**Point defects in crystals that contain silicon: calculated change in volume per atom, density of states near the Fermi level and distance to the site's neighbours**

The table below lists the change in volume per atom, density of states near the Fermi level and distance to the site's neighbours of 9 point defects in crystals that contain silicon, calculated with HSEsol in the unnamed code.

| crystal | crystal structure | defect | change in volume (%) | DOS within 0.4 eV of the Fermi level (states/eV per atom) | mean distance to neighbours (Å) |
|---|---|---|---|---|---|
| Pd2Si | P-62m | Ni-doped, cell of 27 atoms | −1.2 | 0.17 | 2.31 |
| Zr5Si3 | P6_3/mcm | Ge-doped, cell of 48 atoms | 0.1 | 0.36 | 2.92 |
| FeCo2Si | Heusler | Cu-doped, cell of 32 atoms | 0.4 | 0.16 | 2.43 |
| Pt2Si | I4/mmm | Zn-doped, cell of 24 atoms | 0.4 | 0.24 | 2.68 |
| NiSi2 | fluorite | Be-doped, cell of 24 atoms | 0.6 | 0.23 | 2.32 |
| Hf5Si3 | P6_3/mcm | Sb-doped, cell of 32 atoms | 1.4 | 0.37 | 2.94 |
| WSi2 | I4/mmm | Sb-doped, cell of 48 atoms | 2.4 | 0.20 | 2.74 |
| AlCo2Si2 | P-3m1 | Pt-doped, cell of 30 atoms | 2.4 | 0.20 | 2.54 |
| CoSi2 | fluorite | Mo-doped, cell of 24 atoms | 2.8 | 0.18 | 2.50 |

Across these crystals, distance to the site's neighbours shows no clear dependence on change in volume per atom. The largest change in volume per atom in the table belongs to Mo-doped CoSi2 (2.8 %), the smallest to Ni-doped Pd2Si (−1.2 %). Averaged over the 3 crystals that contain cobalt, the change in volume per atom is 1.9 %, against 0.6 % for the rest.